## Maximum atomic spin moment, Young's modulus and bulk modulus for crystals that contain oxygen

I ran PBEsol calculations in VASP for 6 crystals that contain oxygen, and the table gives the resulting maximum atomic spin moment, Young's modulus and bulk modulus.

| crystal | structure | max. spin moment of an atom (μB) | Young's modulus (GPa) | bulk modulus (GPa) |
|---|---|---|---|---|
| Al2NiO4 | spinel | 1.6 | 153 | 205.16 |
| Ba2TiMnO6 | Fm-3m | 2.6 | 287 | 180.40 |
| Mg2NiO3 | Immm | 1.4 | 281 | 179.07 |
| AlFeBi2O6 | R3 | 4.0 | 145 | 126.31 |
| MnZnC2O6 | R-3 | 4.5 | 132 | 120.75 |
| SrMnSeO6 | P312 | 2.6 | 144 | 115.88 |

On the whole, the bulk modulus follows the Young's modulus: where the Young's modulus is higher, the bulk modulus is usually higher too. Compare Ba2TiMnO6 with Al2NiO4. The Young's modulus is 287 GPa for Ba2TiMnO6 and 153 GPa for Al2NiO4, so it is higher for Ba2TiMnO6, yet the bulk modulus of Ba2TiMnO6, 180.40 GPa, is lower than the 205.16 GPa of Al2NiO4. The highest Young's modulus in the table belongs to Ba2TiMnO6 (287 GPa), and the lowest to MnZnC2O6 (132 GPa).